# Calculated formation energy, mean nearest-neighbour distance and density of states near the Fermi level of crystals that contain beryllium

For 17 crystals that contain beryllium, formation energy, mean nearest-neighbour distance and density of states near the Fermi level were calculated with PBE in VASP and are tabulated below.

```
crystal,structure,formation energy (eV/atom),mean nearest-neighbour distance (Å),DOS within 0.2 eV of the Fermi level (states/eV per atom)
BeNiO2,P3m1,-1.59,1.7243,0.21
BeCo2O3,Imm2,-1.31,1.7489,0.78
BeCu3O4,Cm,-0.96,1.8010,0.69
Be2B,antifluorite,0.04,1.9790,0.25
TiBeB,P-6m2,-0.55,2.0812,0.40
BeCuP,P4/nmm,-0.05,2.2431,0.16
Be3BiP,Pmm2,0.21,2.2789,0.17
ZnBe4Pd,F-43m,-0.30,2.3059,0.17
LiBe2SiGe,P4/nmm,0.03,2.3761,0.21
Be3AlBi2P,P-6m2,0.26,2.3914,0.24
Be3GaBi2P,P-6m2,0.20,2.3990,0.26
Be4CdAu3,R3,-0.02,2.4575,0.21
Be3InBi2P,P-6m2,0.18,2.4683,0.36
Be3TlBi2P,P-6m2,0.15,2.4743,0.36
Be2Sn,antifluorite,0.55,2.5170,0.17
BeHg2,Amm2,0.32,2.5573,0.29
BeCdTeSe,R3m,-0.15,2.6665,0.30
```

Where the formation energy is higher, the mean nearest-neighbour distance is usually larger too. An exception: Be3BiP has the higher formation energy (0.21 eV/atom against -0.15 eV/atom for BeCdTeSe) but a smaller mean nearest-neighbour distance (2.2789 Å against 2.6665 Å). In the series Be3AlBi2P 2.3914 Å, Be3GaBi2P 2.3990 Å, Be3InBi2P 2.4683 Å, Be3TlBi2P 2.4743 Å, the mean nearest-neighbour distance increases with each step down the group.